## Table of minimum optical phonon frequency and band gap for crystals that contain indium

Values of minimum optical phonon frequency and band gap for 6 crystals that contain indium follow. They were calculated with HSE06+D3(BJ) in the unnamed plane-wave code.

```
crystal   min. optical phonon at Γ (cm⁻¹)  band gap (eV)
GaInSeS2                               41            2.4
GaInS3                                 45            2.9
In2O3                                  55            2.3
In2S3                                  43            2.3
GaInO3                                 73            3.4
In2Se3                                 35            1.4
```

At 3.4 eV, the band gap of GaInO3 is the largest band gap in the table. At 1.4 eV, that of In2Se3 is the smallest band gap. On the whole, the minimum optical phonon frequency is higher where the band gap is larger. Compared with In2O3, GaInSeS2 has the larger band gap (2.4 eV against 2.3 eV), yet its minimum optical phonon frequency of 41 cm⁻¹ is lower than the 55 cm⁻¹ of In2O3. Mean band gap: 2.9 eV for the 3 crystals that contain gallium, 2.0 eV for the rest.